### Computed values for crystals that contain lead: volumes per atom

The volumes per atom of 12 crystals that contain lead are shown below. They were computed with the unnamed code at the PBEsol level. The mean atomic mass was not computed in the calculations. It is derived from the formula. The calculations say nothing about whether every crystal here can be made. Some have so far been described only on paper.

```
crystal	structure	volume per atom (Å³)	mean atomic mass (u)
Ge2Pb2Te3Se	Pmmm	28.663	127.7
K4AuPd3Pb4	C222	25.605	125.1
VHgPb3P4	P-43m	26.664	110.8
ZnCd3Pb2Se6	P4/mmm	23.821	107.6
Si6GePb3	R3m	25.647	86.3
Ba2SrPbI2Cl2F4	Pm	24.402	80.8
ZrTiPb2O6	Fm-3m	13.052	64.9
CaPbCl4	R-3m	25.939	64.8
ZrTi2Pb3O9	Pmm2	13.322	63.5
ScVPb2O6	P4/mmm	12.412	60.6
Ge4PbC5	R3m	13.050	55.8
CuPbF6	P-1	14.747	48.1
```

The table shows a tendency. The higher the mean atomic mass, the larger the volume per atom, in most cases. ZnCd3Pb2Se6 and CaPbCl4 are an exception. ZnCd3Pb2Se6 has the higher mean atomic mass (107.6 u against 64.8 u). Yet its volume per atom is smaller, at 23.821 Å³ against 25.939 Å³.

The volume per atom ranges from 12.412 Å³ for ScVPb2O6 to 28.663 Å³ for Ge2Pb2Te3Se. The mean atomic mass is almost equal for ZrTiPb2O6 (64.9 u) and CaPbCl4 (64.8 u). The volume per atom is not: 13.052 Å³ against 25.939 Å³. The table holds 3 crystals that contain oxygen. The mean volume per atom is 12.929 Å³ for these and 23.171 Å³ for the rest.